# The formation energy and density of states near the Fermi level of crystals of three elements compared

Here we look at 10 crystals of three elements. Their formation energy and density of states near the Fermi level, given in the table, come from calculations with PBE carried out in VASP 6.6.1. The mean atomic mass is fixed by the formula, so it is not among the calculated results.

```
crystal,mean atomic mass (u),formation energy (eV/atom),DOS within 0.2 eV of the Fermi level (states/eV per atom)
Ni3PtPb4 (R3m),150.0,0.12,0.5
NbSiAs (P4/nmm),65.3,-0.60,0.2
ScTaMo4 (F-43m),101.6,-0.03,0.5
NbSeO (Cmmm),62.6,-1.50,0.5
Ta3WN4 (P2/m),97.8,-0.76,0.4
Al3PtIr (P3m1),93.6,-0.90,0.3
TiTaN2 (P4/mmm),64.2,-1.33,0.5
Co2CuGe2 (Pmma),65.3,-0.18,0.6
CuBiTe2 (P3m1),131.9,-0.01,0.3
Zn6AlBi (R-3m),78.5,0.12,0.4
```

Broadly speaking, the crystals with a higher mean atomic mass are also those with a higher formation energy, though the link is a tendency rather than a rule. ScTaMo4 and Zn6AlBi go against this tendency. ScTaMo4 has the higher mean atomic mass (101.6 u against 78.5 u), yet its formation energy is lower: −0.03 eV/atom against 0.12 eV/atom. A second exception appears when Al3PtIr is compared with Co2CuGe2. Al3PtIr has the higher mean atomic mass (93.6 u against 65.3 u), yet its formation energy of −0.90 eV/atom is lower than the −0.18 eV/atom found for Co2CuGe2. Although the mean atomic mass of NbSiAs (65.3 u) is close to that of TiTaN2 (64.2 u), the two crystals differ clearly in formation energy, with −0.60 eV/atom and −1.33 eV/atom.